For 11 crystals that contain lutetium, the minimum direct gaps were obtained from r2SCAN calculations carried out with VASP, and the results are collected in the following table. All calculations start from geometries that had been relaxed with PBE. The mean atomic mass is obtained from the formula, not from the computational results.

```
crystal           structure  minimum direct gap (eV)  mean atomic mass (u)
LaLuTl2S4              C2/m                     2.04                   106
LuAlGa2O6                R3                     4.12                    44
LuAlSi2O7              C2/m                     5.53                    34
Lu2GaInO6             P-6m2                     2.96                    63
LuYO3      cubic perovskite                     2.32                    62
LaLu2YO6             P4/mmm                     2.52                    67
Lu2O3                  Ia-3                     4.03                    80
LaLuS3               P2_1/m                     2.25                    82
Lu4PClO4               C2/m                     0.92                    83
LuYO3                I4/mcm                     3.15                    62
LuAlBi2O6            P4/mmm                     0.48                    72
```

- As a rule, those crystals whose minimum direct gap is larger have a mean atomic mass that is lower.
- Not every crystal fits. Lu2O3 has a larger minimum direct gap than LuYO3 (cubic perovskite) (4.03 eV against 2.32 eV), but a higher mean atomic mass (80 u against 62 u).
- Of all the entries, LuAlSi2O7 shows the largest minimum direct gap (5.53 eV) and LuAlBi2O6 the smallest (0.48 eV).

Not every crystal considered here is necessarily one that can be made, because calculations of this kind do not show this, and some exist only on paper.